Below, the bulk modulus and longitudinal speed of sound are listed for 13 crystals of 5 elements. These values were obtained from calculations with PET-MAD-S 1.6+D3(BJ) in UPET 0.3.1. Unlike the other columns, the mean atomic mass follows from the formula and not from the calculations.

| crystal | bulk modulus (GPa) | mean atomic mass (u) | longitudinal speed of sound (km/s) |
|---|---|---|---|
| Mg7CdTe2Se2S4 (Pm) | 50 | 51.5 | 4.722 |
| ZnBeGaCuS4 (I-4) | 86 | 42.0 | 5.901 |
| BeCu2SiSeS3 (Cm) | 89 | 42.4 | 5.884 |
| YSc4Al4GaN10 (C2) | 216 | 29.3 | 9.375 |
| Ti2PdPtSiGe (P-4m2) | 159 | 83.0 | 5.460 |
| Cd2Cu3AgGe2Te8 (C2) | 50 | 105.6 | 3.489 |
| MgCd7Te2Se2S4 (Pm) | 52 | 84.5 | 3.761 |
| Ga6Cu2As3PTe4 (Fmm2) | 60 | 82.0 | 4.316 |
| Ga6Cu2AsP3Te4 (Fmm2) | 64 | 76.5 | 4.543 |
| Zr2Zn4SiGeN8 (P1) | 169 | 41.0 | 6.808 |
| Cd2CuAg3Ge2Te8 (C2) | 46 | 111.1 | 3.295 |
| Mg2Cd2TeSeS2 (Pm) | 50 | 68.0 | 4.124 |
| Cs2NbW2SbO12 (C2/m) | 121 | 57.8 | 6.111 |

The highest bulk modulus in the table is found for YSc4Al4GaN10 (216 GPa), and the lowest for Cd2CuAg3Ge2Te8 (46 GPa). A tendency can be seen for the bulk modulus to be higher where the longitudinal speed of sound is higher.

Against this tendency, Mg7CdTe2Se2S4 has a higher longitudinal speed of sound than MgCd7Te2Se2S4 (4.722 km/s against 3.761 km/s) and still a lower bulk modulus (50 GPa against 52 GPa). Another case of this kind is given by ZnBeGaCuS4 and Ti2PdPtSiGe. The longitudinal speed of sound of ZnBeGaCuS4 is higher, at 5.901 km/s against 5.460 km/s, but the bulk modulus of ZnBeGaCuS4 is lower, with 86 GPa compared with 159 GPa for Ti2PdPtSiGe. Averaged over the 7 crystals that contain tellurium, the bulk modulus comes to 53 GPa. The other crystals give a mean of 140 GPa.